## Crystals that contain palladium: density, mean nearest-neighbour distance and density of states near the Fermi level

We calculate the density, mean nearest-neighbour distance and density of states near the Fermi level of 15 crystals that contain palladium. We use vdW-DF-cx and run the calculations in SIESTA. The table below shows the results. The mean atomic mass is not a calculated result. It follows from the formula alone.

\begin{tabular}{lrrrr}
\hline
crystal & mean atomic mass (u) & density (g/cm³) & mean nearest-neighbour distance (Å) & DOS within 0.2 eV of the Fermi level (states/eV per atom) \\
\hline
NiPdPtRu (Pmmm) & 115 & 14.2 & 2.671 & 1.534 \\
AuPd2Bi (Heusler) & 155 & 14.1 & 2.869 & 0.364 \\
CoNiPdPt (Pmmm) & 105 & 13.5 & 2.609 & 1.433 \\
Ag6AuPd (P4/mmm) & 119 & 11.8 & 2.850 & 0.223 \\
PdPt3Si2Ge2 (Pm) & 112 & 11.7 & 2.483 & 0.255 \\
NiPdPt2Ge4 (Pm) & 106 & 11.1 & 2.463 & 0.311 \\
LaPd5 (P6/mmm) & 112 & 10.3 & 2.736 & 0.830 \\
Cu3Pd (Cu3Au type) & 74 & 10.0 & 2.591 & 0.358 \\
FeCoCuPd (Pmmm) & 71 & 9.7 & 2.521 & 0.816 \\
CaPd5 (P6/mmm) & 95 & 9.0 & 2.715 & 0.880 \\
PdTe2 (CdI2 type) & 121 & 8.1 & 2.738 & 0.521 \\
PdAs2 (I4/mmm) & 85 & 8.0 & 2.724 & 0.429 \\
YPd2Si2 (I4/mmm) & 72 & 7.0 & 2.535 & 0.487 \\
Cs2AgPdF6 (Fm-3m) & 59 & 5.9 & 2.309 & 0.397 \\
Na2AgPdF6 (Fm-3m) & 37 & 4.0 & 2.263 & 0.367 \\
\hline
\end{tabular}

At the top of the mean nearest-neighbour distance scale stands AuPd2Bi, with 2.869 Å. At the bottom stands Na2AgPdF6, with 2.263 Å. The table shows a trend. The mean atomic mass is usually higher in crystals whose mean nearest-neighbour distance is larger. An exception is PdAs2 against PdPt3Si2Ge2: PdAs2 has the larger mean nearest-neighbour distance of the two (2.724 Å against 2.483 Å), yet its mean atomic mass of 85 u is lower than that of PdPt3Si2Ge2 (112 u).